Crystals that contain cobalt: bulk modulus and elastic constant C11

Here we have 9 crystals that contain cobalt, and for each one the table lists the bulk modulus and elastic constant C11, which we calculated with MACE-MPA-0 in MACE 0.3.16.

```
crystal       structure  bulk modulus (GPa)  C11 (GPa)
Co7W3Mo3            R3m                 245        390
ErCoAgB2          I-4m2                 138        201
Ga2Fe3Co3Ni2       P4mm                 176        226
Mn4CoP           P4/mcc                 169        245
YAlCo3Si       P6_3/mmc                 143        231
Co2Cu3AuSn6        P312                  82        121
CoPt2RuSi8         P4mm                 148        178
CoPdPt             P3m1                 207        336
CoAuPb4            I422                  60         82
```

So elastic constant C11 and bulk modulus tend to rise together, and a higher elastic constant C11 generally means a higher bulk modulus. Against the trend, ErCoAgB2 has a higher elastic constant C11 than CoPt2RuSi8, 201 GPa against 178 GPa, and a bulk modulus that is lower, 138 GPa against 148 GPa. For elastic constant C11, the two ends are Co7W3Mo3 at 390 GPa and CoAuPb4 at 82 GPa.